This page gives calculated formation energy, density and mean nearest-neighbour distance for 10 crystals that contain oxygen. The calculations were done in SevenNet 0.13.0 at the SevenNet-0+D3(BJ) level. Keep in mind that the mean atomic mass is worked out from the formula alone.

```
crystal,formation energy (eV/atom),density (g/cm³),mean atomic mass (u),mean nearest-neighbour distance (Å)
Al3GaO6 (R-3),-2.833,4.60,24.7,1.8728
SnSiO4 (F222),-2.081,3.37,35.1,1.7308
SnSiO4 (C2),-2.091,3.33,35.1,1.7029
K2TaNbO6 (Fm-3m),-2.652,5.72,44.8,2.1731
LaLuAl2O6 (Pmma),-3.431,7.40,46.4,1.9739
GaInO3 (Cm),-1.730,6.29,46.5,1.9684
Sr4ZrSn3O12 (P4/m),-2.639,6.02,49.5,2.1740
MgZnCd4O6 (C2),-1.382,5.86,52.9,2.0619
AgSbO3 (R-3),-1.079,6.62,55.5,2.0867
BaHf2PbO6 (Imm2),-3.092,9.15,79.8,2.1764
```

We see no clear connection between the mean atomic mass and the formation energy here. In terms of formation energy, LaLuAl2O6 sits at the low end with −3.431 eV/atom and AgSbO3 at the high end with −1.079 eV/atom.